This log entry collects the c-axis product of resistivity and mean free path and density of states near the Fermi level of 11 crystals of two elements, calculated at the LDA level in FLEUR MaX-R8.1. No relaxation was part of these runs. The structures had already been relaxed with PBEsol.

```
crystal,c-axis product of resistivity and mean free path (×10⁻¹⁶ Ω m²),DOS within 0.2 eV of the Fermi level (states/eV per atom)
NiW (P4/mmm),10.7,0.910
TaAl (P4/mmm),9.3,0.377
ZnNi (P4/mmm),6.3,0.295
ZrH2 (I4/mmm),17.9,0.195
WC (WC type),27.3,0.149
MoC (WC type),18.5,0.212
AgAu (P4/mmm),9.9,0.293
AlCu (WC type),12.2,0.241
CuIr (WC type),7.7,1.199
NbRh (P4/mmm),5.5,0.810
CuPt (R-3m),14.2,0.417
```

Range of c-axis product of resistivity and mean free path: from 5.5 ×10⁻¹⁶ Ω m² for NbRh up to 27.3 ×10⁻¹⁶ Ω m² for WC. On the whole, density of states near the Fermi level and c-axis product of resistivity and mean free path move in opposite directions. Where the density of states near the Fermi level is higher, the c-axis product of resistivity and mean free path is mostly smaller. Not every pair follows the tendency. The density of states near the Fermi level of NiW is higher than that of ZnNi (0.910 states/eV per atom versus 0.295 states/eV per atom), while its c-axis product of resistivity and mean free path of 10.7 ×10⁻¹⁶ Ω m² is larger than the 6.3 ×10⁻¹⁶ Ω m² of ZnNi. A further pair goes against the trend as well. Compared with AgAu, CuPt has the higher density of states near the Fermi level, 0.417 states/eV per atom against 0.293 states/eV per atom, but its c-axis product of resistivity and mean free path, at 14.2 ×10⁻¹⁶ Ω m², is larger than the 9.9 ×10⁻¹⁶ Ω m² of AgAu.